**Films that contain oxygen: calculated electron affinity, minimum direct gap and ionisation energy**

The entries of the following table give the electron affinity, minimum direct gap and ionisation energy of 15 films that contain oxygen, as computed with WC in GPAW. Before these calculations, the structures were relaxed with a different method, PBEsol.

| crystal | crystal structure | film | electron affinity (eV) | minimum direct gap (eV) | ionisation energy (eV) |
|---|---|---|---|---|---|
| TeO2(101) | P4_12_12 | 4.1 Å | 3.31 | 2.03 | 5.3 |
| MgZnO2(11-20) | P3m1 | 9.8 Å | 3.67 | 2.09 | 5.8 |
| HfGeO4(100) | I-4m2 | 7.7 Å | 3.94 | 3.05 | 6.7 |
| InCu3O2(0001) | R-3m | 13.0 Å | 3.95 | 0.34 | 4.3 |
| Y6Sc3Al3S4O14(11-20) | – | 8 Å, S at the surface | 4.10 | 3.09 | 7.2 |
| Y6Sc3Al3Se4O14(11-20) | – | 8 Å, Se at the surface | 4.24 | 2.54 | 6.7 |
| Zr3Sn2O10(110) | – | 7 Å, Sn at the surface | 4.26 | 2.64 | 6.9 |
| SiO2(001) | P4_12_12 | 5.3 Å | 4.36 | 3.43 | 7.8 |
| Si6SeO11(10-11) | – | 14 Å, Se at the surface | 4.48 | 1.28 | 5.7 |
| ZnO(100) | P4_2/mnm | 11.1 Å | 4.76 | 0.97 | 5.7 |
| Zr3W2O10(110) | – | 7 Å, W at the surface | 4.79 | 0.31 | 5.0 |
| Ta2O5(010) | Cmmm | 19.5 Å | 4.96 | 1.69 | 5.7 |
| Ga2O3(100) | C2/m | 17.9 Å | 5.14 | 2.11 | 7.2 |
| Hf5S2O8(100) | – | 12 Å, S at the surface | 5.18 | 1.45 | 6.6 |
| Ti3S2O4(001) | – | 7 Å, S at the surface | 5.92 | 0.98 | 6.9 |

Among all entries, the largest minimum direct gap is found for SiO2(001) and the smallest minimum direct gap for Zr3W2O10(110), with values of 3.43 eV and 0.31 eV respectively. On the whole, the ionisation energy follows the minimum direct gap, with crystals of larger minimum direct gap mostly showing a higher ionisation energy. The trend does not hold for every pair. For MgZnO2(11-20) the minimum direct gap is 2.09 eV, larger than the 0.98 eV of Ti3S2O4(001), but the ionisation energy of MgZnO2(11-20) is 5.8 eV, which is lower than the 6.9 eV found for Ti3S2O4(001). Another such case concerns HfGeO4(100) and Ga2O3(100). Of the two, HfGeO4(100) has the larger minimum direct gap, 3.05 eV as opposed to 2.11 eV. Even so, its ionisation energy is lower, with 6.7 eV for HfGeO4(100) and 7.2 eV for Ga2O3(100).